# Maximum atomic spin moment and outward shift of the neighbours across a set of point defects in crystals that contain oxygen

For 15 point defects in crystals that contain oxygen, the maximum atomic spin moment and outward shift of the neighbours were calculated with PBE using VASP, and the results are collected in the following table.

| crystal | crystal structure | defect | max. spin moment of an atom (μB) | mean outward shift of neighbours (Å) |
|---|---|---|---|---|
| ScZnInO4 | Imma | Zn-on-Sc antisite, cell of 28 atoms | 0.112 | 0.0 |
| Mg2SiO4 | spinel | Mg vacancy, cell of 27 atoms | 0.239 | 0.1 |
| MgZn4O5 | Cm | Zn vacancy (site 4 of 4), cell of 29 atoms | 0.251 | 0.2 |
| Sc2ZnO4 | R3m | Sc vacancy (5-fold site), cell of 27 atoms | 0.340 | 0.2 |
| Al2O3 | R-3c | Al vacancy, cell of 39 atoms | 0.369 | 0.2 |
| AlInO3 | R32 | In vacancy, cell of 39 atoms | 0.393 | 0.1 |
| AlGa3O6 | R3 | Ga vacancy (site 1 of 3), cell of 39 atoms | 0.408 | 0.2 |
| SnSiO4 | P-42_1m | Sn vacancy, cell of 23 atoms | 0.452 | 0.1 |
| In2O3 | R-3c | In vacancy, cell of 29 atoms | 0.482 | 0.2 |
| CdSnO3 | R-3 | Sn vacancy, cell of 29 atoms | 0.652 | 0.2 |
| LiTaO3 | R3c | Ta-on-Li antisite, cell of 40 atoms | 0.699 | 0.0 |
| InCuO2 | R-3m | Cu-on-In antisite, −2% biaxial strain in the (0001) plane, cell of 28 atoms | 0.707 | −0.1 |
| LiMgVO4 | Cmcm | Mg-on-Li antisite, cell of 28 atoms | 0.713 | 0.0 |
| MgCdSn2O6 | Cm | Sn vacancy (site 2 of 2), cell of 29 atoms | 0.718 | 0.3 |
| AlGaCu2O4 | P-3m1 | Cu-on-Al antisite, cell of 32 atoms | 0.754 | 0.1 |

Here the outward shift of the neighbours varies without any evident dependence on the maximum atomic spin moment. The maximum atomic spin moment is nearly identical for the Mg-on-Li antisite in LiMgVO4 and the Sn vacancy in MgCdSn2O6, at 0.713 μB and 0.718 μB, but their outward shift of the neighbours differs markedly, being 0.0 Å and 0.3 Å respectively. Of the crystals listed, the Cu-on-Al antisite in AlGaCu2O4 has the largest maximum atomic spin moment (0.754 μB), while the smallest maximum atomic spin moment belongs to the Zn-on-Sc antisite in ScZnInO4 (0.112 μB).